We calculated the work function and density of states near the Fermi level of 6 films with (101) faces with SOGGA, running the calculations in VASP 6.6.1. The table gathers the results. Before these calculations, the crystal structures had been relaxed with a different method, r2SCAN.

```
crystal	crystal structure	film	work function (eV)	DOS within 0.2 eV of the Fermi level (states/eV per atom)
Ta2Mo5(101)	I4/mmm	9.4 Å	3.74	1.04
Ta3WMo2(101)	P4/mmm	12.1 Å	3.87	0.90
Ti2MoGe2(101)	P4/mbm	12.3 Å	3.98	0.65
Sc2Sb(101)	P4/nmm	3.7 Å	2.37	2.14
Al3CuRu2(101)	P4/mmm	11.4 Å	3.93	0.46
TiAu4(101)	I4/m	13.5 Å	5.06	0.54
```

As a rough rule, crystals with a higher density of states near the Fermi level tend to have a smaller work function. Not every pair follows this rule. Ti2MoGe2(101) has a higher density of states near the Fermi level than Al3CuRu2(101) (0.65 states/eV per atom against 0.46 states/eV per atom), yet its work function is larger: 3.98 eV against 3.93 eV.